This table contains calculated values of the density, volume per atom and density of states near the Fermi level for 9 crystals that contain tungsten. The calculations were made with rSCAN in GPAW. Unlike the other values, the mean atomic mass is obtained from the formula alone.

| crystal | structure | density (g/cm³) | volume per atom (Å³) | DOS within 0.2 eV of the Fermi level (states/eV per atom) | mean atomic mass (u) |
|---|---|---|---|---|---|
| WSi2 | I4/mmm | 9.9 | 13.471 | 0.1 | 80.0 |
| NbWMo2 | Heusler | 12.1 | 16.133 | 0.5 | 117.2 |
| TiTaAlW | P4mm | 11.1 | 16.424 | 0.5 | 109.9 |
| AlW | WC type | 11.4 | 15.417 | 0.6 | 105.4 |
| TaNbW2 | Heusler | 15.9 | 16.771 | 0.7 | 160.4 |
| Ti2WMoCN | Imm2 | 8.9 | 12.520 | 0.7 | 66.9 |
| WN | zinc blende | 13.2 | 12.422 | 0.9 | 98.9 |
| Cu2W | P6/mmm | 13.4 | 12.892 | 0.9 | 103.6 |
| RuWMo2 | Heusler | 13.0 | 15.276 | 1.2 | 119.2 |

- A tendency is seen for the volume per atom to be larger in crystals whose mean atomic mass is higher.
- RuWMo2 does not follow this tendency. Compared with TiTaAlW, it has the higher mean atomic mass (119.2 u against 109.9 u), but the smaller volume per atom (15.276 Å³ against 16.424 Å³).
- Among the crystals listed, the volume per atom is largest for TaNbW2 at 16.771 Å³ and smallest for WN at 12.422 Å³.